Table of crystals that contain cadmium with Poisson's ratio, transverse speed of sound, shear modulus and longitudinal speed of sound

Below are 12 crystals that contain cadmium. The columns give their Poisson's ratio, transverse speed of sound, shear modulus and longitudinal speed of sound. These values come from MACE-MPA-0 calculations in MACE.

| crystal | structure | Poisson's ratio | transverse speed of sound (km/s) | shear modulus (GPa) | longitudinal speed of sound (km/s) |
|---|---|---|---|---|---|
| Cd3Ni2AgPtSn3 | Pm | 0.35 | 1.7 | 25.2 | 3.4 |
| MgZnCd2Te2Se2 | P1 | 0.33 | 1.8 | 15.7 | 3.5 |
| ZnCd3O4 | P-43m | 0.40 | 1.8 | 21.1 | 4.5 |
| PrMgCd2 | Heusler | 0.29 | 1.9 | 23.2 | 3.5 |
| Li6ZnCd | R-3m | 0.28 | 1.9 | 9.5 | 3.5 |
| ZnCdO2 | Cmmm | 0.39 | 2.0 | 23.6 | 4.8 |
| Cd2SeS | P4/mmm | 0.30 | 2.2 | 29.1 | 4.1 |
| Zn2CdO3 | P6_3mc | 0.38 | 2.3 | 29.6 | 5.1 |
| Ca2ZnCdO4 | P-42m | 0.38 | 2.3 | 21.4 | 5.1 |
| CdCoNiGe | P4mm | 0.33 | 2.3 | 49.0 | 4.6 |
| ZrCdO3 | cubic perovskite | 0.37 | 2.8 | 45.0 | 6.1 |
| ZnCdSn2O6 | Cm | 0.27 | 2.9 | 54.0 | 5.2 |

The transverse speed of sound ranges from 1.7 km/s to 2.9 km/s. The low end is Cd3Ni2AgPtSn3. The high end is ZnCdSn2O6. Crystals with a higher longitudinal speed of sound mostly have a higher transverse speed of sound as well. This is a tendency, not a strict rule.

ZnCd3O4 and PrMgCd2 go against this tendency. ZnCd3O4 has the higher longitudinal speed of sound, 4.5 km/s against 3.5 km/s. Yet its transverse speed of sound is lower, 1.8 km/s against 1.9 km/s. A similar longitudinal speed of sound does not mean a similar transverse speed of sound. Ca2ZnCdO4 and ZnCdSn2O6 show this. Their longitudinal speeds of sound are 5.1 km/s and 5.2 km/s, their transverse speeds of sound 2.3 km/s and 2.9 km/s.